The following table gives the density, formation energy and mean nearest-neighbour distance of 16 crystals that contain selenium. The values are results of MS2 calculations carried out in GPAW.

```json
[
  {"crystal": "Mg4TeSeS2", "structure": "Cm", "density (g/cm³)": 2.941, "formation energy (eV/atom)": -1.3370, "mean nearest-neighbour distance (Å)": 2.512},
  {"crystal": "MgCd2SeS2", "structure": "P3m1", "density (g/cm³)": 4.256, "formation energy (eV/atom)": -0.9009, "mean nearest-neighbour distance (Å)": 2.511},
  {"crystal": "MgCdSe2", "structure": "P3m1", "density (g/cm³)": 4.471, "formation energy (eV/atom)": -0.9703, "mean nearest-neighbour distance (Å)": 2.595},
  {"crystal": "BeCdSeS", "structure": "R3m", "density (g/cm³)": 4.620, "formation energy (eV/atom)": -0.7504, "mean nearest-neighbour distance (Å)": 2.238},
  {"crystal": "ZnCdSeS", "structure": "R3m", "density (g/cm³)": 5.021, "formation energy (eV/atom)": -0.6592, "mean nearest-neighbour distance (Å)": 2.413},
  {"crystal": "Ga4SeC2S", "structure": "I-4", "density (g/cm³)": 5.124, "formation energy (eV/atom)": -0.0786, "mean nearest-neighbour distance (Å)": 2.123},
  {"crystal": "AlGaAg2Se4", "structure": "I-4", "density (g/cm³)": 5.307, "formation energy (eV/atom)": -0.5105, "mean nearest-neighbour distance (Å)": 2.463},
  {"crystal": "Cd2TeSe", "structure": "R3m", "density (g/cm³)": 5.726, "formation energy (eV/atom)": -0.4736, "mean nearest-neighbour distance (Å)": 2.687},
  {"crystal": "InCuSe2", "structure": "P-4m2", "density (g/cm³)": 5.745, "formation energy (eV/atom)": -0.3891, "mean nearest-neighbour distance (Å)": 2.463},
  {"crystal": "GeSe", "structure": "rock salt", "density (g/cm³)": 5.825, "formation energy (eV/atom)": -0.1825, "mean nearest-neighbour distance (Å)": 2.785},
  {"crystal": "Ge4TeSe3", "structure": "R3m", "density (g/cm³)": 5.860, "formation energy (eV/atom)": -0.1464, "mean nearest-neighbour distance (Å)": 2.670},
  {"crystal": "Cd2HgSeS2", "structure": "P3m1", "density (g/cm³)": 5.918, "formation energy (eV/atom)": -0.4837, "mean nearest-neighbour distance (Å)": 2.571},
  {"crystal": "HgSe", "structure": "wurtzite", "density (g/cm³)": 7.925, "formation energy (eV/atom)": -0.2034, "mean nearest-neighbour distance (Å)": 2.667},
  {"crystal": "Pb2SeS", "structure": "Pmn2_1", "density (g/cm³)": 7.931, "formation energy (eV/atom)": -0.5175, "mean nearest-neighbour distance (Å)": 2.972},
  {"crystal": "PbSe", "structure": "rock salt", "density (g/cm³)": 8.283, "formation energy (eV/atom)": -0.5141, "mean nearest-neighbour distance (Å)": 3.061},
  {"crystal": "HgSe", "structure": "rock salt", "density (g/cm³)": 10.058, "formation energy (eV/atom)": -0.1025, "mean nearest-neighbour distance (Å)": 2.847}
]
```

The density and the mean nearest-neighbour distance broadly go together: crystals whose density is higher mostly have a larger mean nearest-neighbour distance. An exception is Ga4SeC2S: its density is higher than that of Mg4TeSeS2 (5.124 g/cm³ against 2.941 g/cm³), yet its mean nearest-neighbour distance is smaller (2.123 Å against 2.512 Å). The same holds for InCuSe2 relative to MgCdSe2. Its density is higher (5.745 g/cm³ against 4.471 g/cm³), while its mean nearest-neighbour distance is smaller (2.463 Å against 2.595 Å). The largest mean nearest-neighbour distance belongs to PbSe (3.061 Å) and the smallest to Ga4SeC2S (2.123 Å).